Young's modulus, Poisson's ratio and Debye temperature of crystals of space group Pmmn

This table covers 11 crystals of space group Pmmn. Listed are Young's modulus, Poisson's ratio and Debye temperature, calculated at the MACE-MPA-0 level with MACE 0.3.16.

\begin{tabular}{lrrr}
\hline
crystal & Young's modulus (GPa) & Poisson's ratio & elastic Debye temperature (K) \\
\hline
Cs3AgGe4 & 20 & 0.290 & 132.92 \\
Gd4BiSbO4 & 85 & 0.308 & 241.65 \\
RbNaO2 & 34 & 0.321 & 255.47 \\
FePd3 & 137 & 0.362 & 298.21 \\
Li6BiSb & 59 & 0.173 & 304.42 \\
SrCo2AsP & 96 & 0.316 & 318.96 \\
Ru3Sb & 187 & 0.366 & 328.21 \\
VCu3 & 137 & 0.324 & 364.96 \\
MgCdO2 & 162 & 0.296 & 472.75 \\
SiGe2SnO8 & 311 & 0.254 & 708.95 \\
ZrNbC2 & 447 & 0.249 & 721.80 \\
\hline
\end{tabular}

Of all entries, ZrNbC2 shows the highest Young's modulus and Cs3AgGe4 the lowest: 447 GPa against 20 GPa. Crystals with a higher Young's modulus mostly have a higher Debye temperature as well. Compare FePd3 and SrCo2AsP: FePd3 has the higher Young's modulus (137 GPa, 96 GPa), yet its Debye temperature of 298.21 K is lower than that of SrCo2AsP, 318.96 K.

Not every crystal here is known to be makeable, since calculations of this kind do not show that. Some exist only on paper.